The table lists maximum shift of a host atom, maximum gap near the Fermi level and defect formation energy for 6 point defects in crystals that contain bromine, calculated with r2SCAN+D3(BJ) in VASP.

| crystal | crystal structure | defect | max. shift of a host atom (Å) | max. gap near the Fermi level (eV) | defect formation energy (eV) |
|---|---|---|---|---|---|
| BeBr2 | Ibam | Xe interstitial, cell of 31 atoms | 1.7 | 5.5 | 2.2 |
| H6C6Br3N | P2_1/m | C vacancy (site 6 of 6), cell of 31 atoms | 0.9 | 2.4 | 4.1 |
| BiBrO | P4/nmm | O interstitial, cell of 25 atoms | 0.8 | 2.5 | 0.8 |
| BiSBr | Pnma | S vacancy, cell of 23 atoms | 0.5 | 1.8 | 1.8 |
| NaBiAsBr | R3m | Br vacancy, cell of 27 atoms | 0.2 | 0.5 | 3.3 |
| ZrBrN | Pmmn | N vacancy, cell of 23 atoms | 0.1 | 1.5 | 4.2 |

The largest maximum gap near the Fermi level in the table belongs to the Xe interstitial in BeBr2 (5.5 eV), the smallest to the Br vacancy in NaBiAsBr (0.5 eV). On the whole, maximum shift of a host atom follows maximum gap near the Fermi level. Entries with a larger maximum gap near the Fermi level mostly show a larger maximum shift of a host atom. Compare the O interstitial in BiBrO (maximum gap near the Fermi level 2.5 eV, maximum shift of a host atom 0.8 Å) with the C vacancy in H6C6Br3N (maximum gap near the Fermi level 2.4 eV, maximum shift of a host atom 0.9 Å). Here the crystal with the larger maximum gap near the Fermi level has the smaller maximum shift of a host atom.

The defects are neutral. Their energies refer to atoms exchanged with the pure elements.